Calculated values of band gap and effective electron mass are reported here for 11 crystals of three elements. All calculations used PBEsol as implemented in GPAW. The geometries were taken from a previous relaxation with r2SCAN.

| crystal | structure | band gap (eV) | electron mass (mₑ) |
|---|---|---|---|
| SiCO4 | P-6m2 | 6.00 | 0.884 |
| ZnBe2Cl6 | C222 | 4.65 | 0.633 |
| MgBe3O4 | I-42m | 5.70 | 0.458 |
| CdPbS2 | P3m1 | 1.13 | 0.402 |
| YAlO3 | P3m1 | 2.66 | 0.389 |
| Tl2TeS4 | I4/m | 0.81 | 0.333 |
| SnPbO3 | cubic perovskite | 1.36 | 0.244 |
| Ti5SiN8 | F-43m | 0.36 | 0.238 |
| MnCdSe2 | Cm | 0.76 | 0.135 |
| AlIn7P8 | P-42m | 0.79 | 0.066 |
| GaInN2 | P3m1 | 0.31 | 0.051 |

A larger band gap mostly goes with a larger effective electron mass in this table. AlIn7P8 and Ti5SiN8 do not follow this tendency. AlIn7P8 has the larger band gap (0.79 eV against 0.36 eV), but its effective electron mass is smaller (0.066 mₑ against 0.238 mₑ). Mean band gap: 3.93 eV for the 4 crystals that contain oxygen, 1.26 eV for the remaining ones. SiCO4 has the largest band gap, at 6.00 eV. GaInN2 has the smallest, at 0.31 eV.